Calculated surface energy and mean nearest-neighbour distance for 12 films with (001) faces. Method MACE-MPA-0, program MACE 0.3.16.

```
crystal        crystal structure    film  surface energy (J/m²)  mean nearest-neighbour distance (Å)
MnB(001)                    Pnma   6.2 Å                   2.98                                1.915
CoNi2Si6(001)               Immm  11.3 Å                   1.32                                2.311
BiVO4(001)                I4_1/a   5.8 Å                   0.29                                1.843
Pd3Ir2(001)                 Immm  13.6 Å                   1.75                                2.712
Cr(001)                      bcc   9.8 Å                   3.44                                2.455
MoGe2(001)                  Pnma  12.8 Å                   1.96                                2.603
TiO2(001)               I4_1/amd   7.2 Å                   0.97                                1.945
AlInO3(001)                 C2/m  17.6 Å                   1.38                                1.851
Ti2C(001)                  Fd-3m   4.3 Å                   2.05                                2.059
CaAg(001)                   Cmcm   9.4 Å                   0.59                                3.018
Y(001)                       fcc   9.9 Å                   0.63                                3.347
TaW2(001)                   Fmmm   6.7 Å                   3.33                                2.787
```

Y(001) has the largest mean nearest-neighbour distance in the table, 3.347 Å. BiVO4(001) has the smallest, 1.843 Å. Mean nearest-neighbour distance and surface energy show no consistent trend here. MnB(001) and TiO2(001) match closely in mean nearest-neighbour distance (1.915 Å vs 1.945 Å) while differing in surface energy (2.98 J/m² vs 0.97 J/m²).